Calculations with LAK in VASP gave the volume per atom and shear modulus shown here. The set covers 6 crystals that contain lead. Mean atomic mass is a property of the formula, not an output of the calculations.

| crystal | volume per atom (Å³) | mean atomic mass (u) | shear modulus (GPa) |
|---|---|---|---|
| KPbCl3 (cubic perovskite) | 36.95 | 71 | 8 |
| SrPbO3 (cubic perovskite) | 15.64 | 69 | 67 |
| PbZrO3 (cubic perovskite) | 14.74 | 69 | 84 |
| HfPbO3 (cubic perovskite) | 14.26 | 87 | 95 |
| BaSn2PbO6 (Fm-3m) | 14.12 | 68 | 101 |
| SnPbO3 (cubic perovskite) | 13.77 | 75 | 92 |

A higher shear modulus usually goes with a smaller volume per atom in this table. The trend fails for HfPbO3 against SnPbO3. Shear modulus: 95 GPa and 92 GPa. Volume per atom: 14.26 Å³ and 13.77 Å³. The volume per atom of HfPbO3 is larger despite the higher shear modulus. Of all entries, BaSn2PbO6 shows the highest shear modulus, 101 GPa. At the other end is KPbCl3, with 8 GPa.